For 15 crystals that contain scandium, the elastic constant C44, elastic constant C11 and shear modulus were calculated with MACE-MPA-0 using MACE, and the results are given below.

| crystal | C44 (GPa) | C11 (GPa) | shear modulus (GPa) |
|---|---|---|---|
| MgSc2Si2O8 (P-3c1) | 24 | 135.4 | 27.68 |
| ScGaCu2O4 (R-3m) | 26 | 185.2 | 45.50 |
| ScBS3 (R-3c) | 29 | 135.2 | 30.69 |
| ScSb (rock salt) | 30 | 151.0 | 40.40 |
| Sc5CoSb3 (P6_3/mcm) | 30 | 134.6 | 34.74 |
| ScAl2GaS6 (R3) | 33 | 145.6 | 35.55 |
| La2YScO6 (P-3m1) | 35 | 168.0 | 21.34 |
| ScPb2AsO6 (Fm-3m) | 68 | 249.7 | 69.54 |
| La2ScTiO6 (P4/mmm) | 75 | 290.0 | 86.69 |
| LuYScAlO6 (R3) | 78 | 300.1 | 77.56 |
| ScAlBi2O6 (P4/mmm) | 84 | 283.3 | 86.76 |
| ScNbO2 (R-3m) | 113 | 376.7 | 95.82 |
| ScHf4N5 (I4/m) | 136 | 489.8 | 150.47 |
| YSc4N5 (R-3m) | 147 | 380.1 | 150.12 |
| Sc7ZrN8 (Fm-3m) | 179 | 404.2 | 167.59 |

Where the elastic constant C11 is higher, the shear modulus is mostly higher too. Compare La2YScO6 and Sc5CoSb3: the elastic constant C11 is 168.0 GPa for La2YScO6 and 134.6 GPa for Sc5CoSb3, while the shear modulus is 21.34 GPa and 34.74 GPa. So the crystal with the higher elastic constant C11 here has the lower shear modulus. LuYScAlO6 and ScAlBi2O6 also break the tendency: LuYScAlO6 has the higher elastic constant C11 (300.1 GPa against 283.3 GPa), yet its shear modulus is lower (77.56 GPa against 86.76 GPa). ScHf4N5 has the highest elastic constant C11, 489.8 GPa, while Sc5CoSb3 has the lowest, 134.6 GPa.